## Lithium interstitials: maximum gap near the Fermi level and defect formation energy

This entry collects maximum gap near the Fermi level and defect formation energy for 14 lithium interstitials. None of the values is measured: I calculated all of them in the unnamed plane-wave code with PBE.

| crystal | crystal structure | defect | max. gap near the Fermi level (eV) | defect formation energy (eV) |
|---|---|---|---|---|
| LiF | rock salt | Li interstitial, cell of 55 atoms | 8.8 | 4.845 |
| Cd5Se4S | Imm2 | Li interstitial, cell of 31 atoms | 0.6 | −0.516 |
| AlIn3P4 | P-43m | Li interstitial, cell of 33 atoms | 1.1 | 0.311 |
| GaInO3 | C2/m | Li interstitial, cell of 31 atoms | 1.4 | −0.842 |
| Si3Sn | P-4m2 | Li interstitial, cell of 33 atoms | 0.2 | 0.072 |
| GaInCdSe4 | I-4 | Li interstitial, cell of 36 atoms | 1.1 | −0.966 |
| SiGeSn2O8 | Cmm2 | Li interstitial, cell of 25 atoms | 1.4 | −0.548 |
| LiAuS | Fddd | Li interstitial, cell of 25 atoms | 1.4 | 0.219 |
| InAlN2 | P3m1 | Li interstitial, +1.5% biaxial strain in the (0001) plane, cell of 37 atoms | 0.9 | 0.927 |
| Na2LiRh3O6 | C2/m | Li interstitial, cell of 37 atoms | 1.2 | 0.856 |
| Ga3AsP2 | Cm | Li interstitial, cell of 37 atoms | 1.0 | 0.486 |
| Gd2O3 | Ia-3 | Li interstitial, cell of 41 atoms | 2.8 | 0.828 |
| Mg2Zn5O7 | R3m | Li interstitial, cell of 43 atoms | 0.7 | −0.434 |
| Cs2PtCl6 | Fm-3m | Li interstitial, cell of 37 atoms | 1.8 | −1.323 |

I find no clear connection between defect formation energy and maximum gap near the Fermi level among these crystals. No crystal here exceeds the defect formation energy of the Li interstitial in LiF, which is 4.845 eV, and none falls below that of the Li interstitial in Cs2PtCl6, which is −1.323 eV. I treat the defects as neutral and take their energies for atoms exchanged with the pure elements.